### Crystals that contain antimony: formation energy and density

For 8 crystals that contain antimony, the table gives the formation energy and density as r2SCAN calculations in VASP yield them. The mean atomic mass does not come from the calculations but follows directly from the formula.

\begin{tabular}{lrrr}
\hline
crystal & formation energy (eV/atom) & mean atomic mass (u) & density (g/cm³) \\
\hline
InAu2Sb3 (Imm2) & -0.0322 & 146 & 8.627 \\
In2SbAs (P-6m2) & -0.0536 & 107 & 6.830 \\
ZnCdSn2Sb4 (I-4) & -0.0923 & 113 & 5.631 \\
Ga3InSb2As2 (Amm2) & -0.2818 & 90 & 5.458 \\
Al2In6Sb2As5P (Imm2) & -0.3730 & 87 & 5.108 \\
AlGa2SbAs2 (I-4m2) & -0.4058 & 73 & 4.896 \\
Ga6SbAs2P3 (Pm) & -0.4142 & 65 & 4.846 \\
Al4SbAs2P (Pm) & -0.5145 & 51 & 3.586 \\
\hline
\end{tabular}

Al4SbAs2P has the lowest density of the set and InAu2Sb3 the highest, with 3.586 g/cm³ and 8.627 g/cm³. The order by formation energy and the order by density coincide for every crystal in the table. Of the crystals in the table, 3 contain phosphorus. Their mean density is 4.513 g/cm³, against 6.288 g/cm³ for the remainder.